# A survey of crystals of three elements by calculated minimum optical phonon frequency and volume per atom

For 13 crystals of three elements, the minimum optical phonon frequency and volume per atom listed here were calculated with MACE-MPA-0, using MACE.

<table>
<tr><th>crystal</th><th>structure</th><th>min. optical phonon at Γ (cm⁻¹)</th><th>volume per atom (Å³)</th></tr>
<tr><td>TaNb4P5</td><td>C2/m</td><td>-124</td><td>16.14</td></tr>
<tr><td>Mg2CdSb2</td><td>P-3m1</td><td>51</td><td>27.92</td></tr>
<tr><td>Ni2GeP</td><td>P-6m2</td><td>122</td><td>13.44</td></tr>
<tr><td>ZrPtGe2</td><td>P4/nmm</td><td>55</td><td>17.65</td></tr>
<tr><td>Bi4P3Cl3</td><td>Cm</td><td>15</td><td>30.41</td></tr>
<tr><td>Mg2AsI</td><td>R3m</td><td>51</td><td>32.19</td></tr>
<tr><td>AlGaS2</td><td>I4/mcm</td><td>-94</td><td>21.06</td></tr>
<tr><td>MnSbO3</td><td>R3m</td><td>160</td><td>13.27</td></tr>
<tr><td>Mn3AlIr4</td><td>Im-3m</td><td>85</td><td>14.03</td></tr>
<tr><td>V8CN</td><td>P4/mmm</td><td>76</td><td>12.45</td></tr>
<tr><td>LuYO3</td><td>R3c</td><td>124</td><td>14.21</td></tr>
<tr><td>LuY3O6</td><td>R3</td><td>129</td><td>14.59</td></tr>
<tr><td>EuAlGe</td><td>P-6m2</td><td>-42</td><td>23.57</td></tr>
</table>

Where the volume per atom is larger, the minimum optical phonon frequency is usually lower. One exception is Mg2AsI: its volume per atom is larger than that of TaNb4P5 (32.19 Å³ against 16.14 Å³), yet its minimum optical phonon frequency, 51 cm⁻¹, is higher than that of TaNb4P5, -124 cm⁻¹. LuY3O6 and V8CN likewise run against the tendency, since LuY3O6 combines a larger volume per atom (14.59 Å³ versus 12.45 Å³ for V8CN) with a minimum optical phonon frequency of 129 cm⁻¹, which is higher than the 76 cm⁻¹ found for V8CN. In the table of phonon frequencies, negative entries stand for imaginary frequencies, and an imaginary frequency indicates that the structure is not stable in this form.